Listed below are the elastic constant C33 and volume per atom of 14 crystals that contain silicon. All values were obtained from calculations with PET-OMat-S in UPET.

| crystal | C33 (GPa) | volume per atom (Å³) |
|---|---|---|
| ZrMoSiC (R3m) | 235 | 14.6 |
| Si2SnC3 (I-4m2) | 300 | 12.2 |
| TiSiSnC (P3m1) | 240 | 17.9 |
| TiCo6Si3Ge3 (P6mm) | 438 | 12.4 |
| VMo4Si2Ge (I4/mcm) | 336 | 14.4 |
| Nb5Mn5Si6 (P31m) | 295 | 14.5 |
| Fe3SiSn (R3m) | 192 | 14.4 |
| Pt6SiGe2 (P-6) | 202 | 15.6 |
| TiWSiC (R3m) | 257 | 13.1 |
| SiGe2Pb (P-4m2) | 69 | 27.2 |
| LiAgSi2B2 (P-3m1) | 103 | 13.7 |
| Si11Ge (R3) | 189 | 20.6 |
| ZrCo6SiGe5 (P6mm) | 426 | 13.1 |
| Co3Ir2Si10 (R-3m) | 245 | 14.0 |

As a rule, the crystals with the larger volume per atom are those with the lower elastic constant C33. TiSiSnC and LiAgSi2B2 run against this tendency. Although TiSiSnC has the larger volume per atom (17.9 Å³, compared with 13.7 Å³ for LiAgSi2B2), its elastic constant C33 of 240 GPa is higher than the 103 GPa of LiAgSi2B2. The highest elastic constant C33 in the table is found for TiCo6Si3Ge3 (438 GPa), the lowest for SiGe2Pb (69 GPa).